The electron affinity, minimum direct gap, ionisation energy and mean nearest-neighbour distance of films that contain aluminium

For 10 films that contain aluminium, the electron affinity, minimum direct gap, ionisation energy and mean nearest-neighbour distance were calculated with PBEsol, using GPAW 26.7.0. The table collects the results.

| crystal | crystal structure | film | electron affinity (eV) | minimum direct gap (eV) | ionisation energy (eV) | mean nearest-neighbour distance (Å) |
|---|---|---|---|---|---|---|
| AlBN2(11-20) | R3m | 5.7 Å | 2.69 | 2.84 | 5.348 | 1.5505 |
| AlInO3(11-20) | R3m | 11.4 Å | 4.84 | 1.69 | 6.521 | 1.9035 |
| Sc2Al3InN6(10-10) | P31m | 9.8 Å | 2.28 | 2.13 | 4.391 | 1.9162 |
| Al2PN(11-20) | P3m1 | 5.2 Å | 4.01 | 1.59 | 5.394 | 1.9702 |
| Al2AsP(010) | Pmc2_1 | 20.4 Å | 4.07 | 1.53 | 5.380 | 2.3877 |
| AlInP2(100) | P-4m2 | 14.0 Å | 4.47 | 1.39 | 5.336 | 2.4217 |
| Al2GaAs3(100) | Imm2 | 8.0 Å | 4.25 | 1.27 | 5.267 | 2.4429 |
| GaAlAs2(11-20) | R3m | 12.1 Å | 4.28 | 1.24 | 5.152 | 2.4481 |
| AlIn2As3(100) | I-4m2 | 8.4 Å | 4.05 | 1.07 | 5.023 | 2.5372 |
| AlGa2Bi3(100) | I-4m2 | 4.5 Å | 3.83 | 0.69 | 4.530 | 2.7087 |

The mean nearest-neighbour distance and the minimum direct gap tend to move in opposite directions: a larger mean nearest-neighbour distance usually comes with a smaller minimum direct gap. The tendency does not hold for Sc2Al3InN6(10-10) and AlInO3(11-20). The mean nearest-neighbour distance of Sc2Al3InN6(10-10) is larger (1.9162 Å against 1.9035 Å), but its minimum direct gap is larger (2.13 eV against 1.69 eV). The largest mean nearest-neighbour distance belongs to AlGa2Bi3(100) (2.7087 Å), the smallest mean nearest-neighbour distance to AlBN2(11-20) (1.5505 Å).